The defect formation energy and maximum atomic spin moment of point defects in crystals that contain oxygen

The 7 point defects in crystals that contain oxygen in the following table are characterised by their defect formation energy and maximum atomic spin moment, each value being the result of a calculation with PBEsol in Quantum ESPRESSO.

```
crystal,crystal structure,defect,defect formation energy (eV),max. spin moment of an atom (μB)
NaLiTa2O6,R3,"Li vacancy, cell of 39 atoms",4.857,0.075
SiO2,P4_12_12,"Cu interstitial, cell of 25 atoms",4.161,0.199
AlInCu2O4,P-3m1,"In vacancy, cell of 31 atoms",5.213,0.212
TiTaO4,Cmmm,"Ti-on-Ta antisite, cell of 24 atoms",-1.485,0.267
LaYTa2O8,C2,"Y-on-Ta antisite (site 1 of 2), cell of 24 atoms",4.031,0.366
MgZnO2,P4/mmm,"F interstitial, cell of 33 atoms",1.998,0.561
CoAgO2,R-3m,"Co-on-Ag antisite, cell of 28 atoms",0.811,1.645
```

A tendency can be seen between the two properties, in that a larger maximum atomic spin moment usually comes with a lower defect formation energy. A departure from this tendency is seen for the F interstitial in MgZnO2 and the Ti-on-Ta antisite in TiTaO4. Of the two, the F interstitial in MgZnO2 has the larger maximum atomic spin moment, 0.561 μB compared with 0.267 μB, whereas its defect formation energy, 1.998 eV, is higher than the -1.485 eV of the Ti-on-Ta antisite in TiTaO4. The defect formation energies range from -1.485 eV for the Ti-on-Ta antisite in TiTaO4 up to 5.213 eV for the In vacancy in AlInCu2O4.

The defect energies assume neutral defects and atoms exchanged with the pure elements.